A worked example: elastic constant C44, elastic constant C11 and volume per atom in crystals that contain aluminium

Here we look at 13 crystals that contain aluminium. For each one, the elastic constant C44, elastic constant C11 and volume per atom were computed with PET-OMAD-S+D3(BJ), using UPET, and the results are collected in the table.

| crystal | structure | C44 (GPa) | C11 (GPa) | volume per atom (Å³) |
|---|---|---|---|---|
| GaAlSb2 | I-42d | 37.5 | 79.4 | 27.860 |
| Y2Al3GaN6 | P3m1 | 108.3 | 412.1 | 10.202 |
| AlGa2N3 | P3m1 | 90.0 | 363.9 | 10.893 |
| Al2SbAs | P3m1 | 25.4 | 101.5 | 25.094 |
| AlB3P4 | P-43m | 107.0 | 228.4 | 13.380 |
| AlGa2As3 | P3m1 | 32.4 | 128.4 | 22.095 |
| Sc2AlInN4 | P3m1 | 50.1 | 233.2 | 13.202 |
| Al4Ga3As6N | R3m | 29.2 | 104.9 | 20.328 |
| AlGa2P3 | P3m1 | 38.2 | 153.9 | 19.688 |
| Al4TeSeS2 | P3m1 | 11.5 | 86.2 | 23.003 |
| AlGa2As3 | I-4m2 | 49.5 | 127.8 | 22.102 |
| GaAlP2 | P-4m2 | 57.2 | 154.1 | 19.759 |
| AlGeP | P3m1 | 36.5 | 144.1 | 20.687 |

Of all the crystals listed, GaAlSb2 has the largest volume per atom and Y2Al3GaN6 the smallest volume per atom, with 27.860 Å³ and 10.202 Å³. There is a tendency here, though not a strict law. A higher elastic constant C11 generally goes with a smaller volume per atom.

The trend breaks for AlGa2As3 (P3m1) and Al4Ga3As6N: AlGa2As3 (P3m1) has a higher elastic constant C11 (128.4 GPa, against 104.9 GPa for Al4Ga3As6N), but the volume per atom of AlGa2As3 (P3m1) is larger, at 22.095 Å³ against 20.328 Å³. In AlGa2N3 10.893 Å³, AlGa2P3 19.688 Å³, AlGa2As3 (P3m1) 22.095 Å³, a single element is replaced by the next one down its group each time, and the volume per atom goes up with each replacement.